Computed maximum gap near the Fermi level and maximum atomic spin moment of point defects in crystals that contain oxygen

The maximum gap near the Fermi level and maximum atomic spin moment shown in the table for 14 point defects in crystals that contain oxygen are not measured but computed, using AM05 as implemented in Quantum ESPRESSO. It should be kept in mind that the geometries come from a prior relaxation with PBEsol.

| crystal | crystal structure | defect | max. gap near the Fermi level (eV) | max. spin moment of an atom (μB) |
|---|---|---|---|---|
| ScGa2InO6 | R3 | 16.7% N | 1.8 | 0.567 |
| ScIn3O6 | R3 | 16.7% Cd | 1.9 | 0.158 |
| Sr2ZrTiO6 | I4/m | 16.7% N | 1.5 | 0.541 |
| TaAlO4 | Cmmm | W-doped, cell of 24 atoms | 1.1 | 0.282 |
| Ba5SrO6 | C2/m | Ba vacancy (site 1 of 3), cell of 23 atoms | 2.7 | 0.251 |
| LaYNb2O8 | C2 | Mo-doped, cell of 24 atoms | 2.7 | 0.407 |
| MgTiB2O6 | R-3 | Ti-on-Mg antisite, cell of 40 atoms | 2.8 | 0.618 |
| LuYO2F2 | R3m | Se-doped, cell of 24 atoms | 4.4 | 0.572 |
| AlGa3O6 | R3 | Ga vacancy (site 2 of 3), cell of 39 atoms | 3.1 | 0.373 |
| HfSnO4 | Cmmm | N-doped, cell of 24 atoms | 1.3 | 0.666 |
| HfO2 | Pca2_1 | 12.5% N | 2.8 | 0.597 |
| Ba2MgB2O6 | R-3m | 25% Si | 2.1 | 0.066 |
| Ba2SrTi3O9 | Amm2 | 5.56% N | 1.1 | 0.522 |
| LiAlO2 | R-3m | Pb-doped, −0.75% biaxial strain in the (0001) plane, cell of 28 atoms | 3.1 | 0.154 |

The maximum atomic spin moment ranges from 0.066 μB for Ba2MgB2O6 with 25% Si up to 0.666 μB for N-doped HfSnO4, so these two crystals mark the smallest and the largest maximum atomic spin moment in the table. Knowing the maximum atomic spin moment of a crystal in this table tells us little about its maximum gap near the Fermi level, since the two are not related in any evident way. ScGa2InO6 with 16.7% N and Se-doped LuYO2F2 have nearly the same maximum atomic spin moment, 0.567 μB and 0.572 μB, yet their maximum gap near the Fermi level differs clearly, at 1.8 eV and 4.4 eV respectively.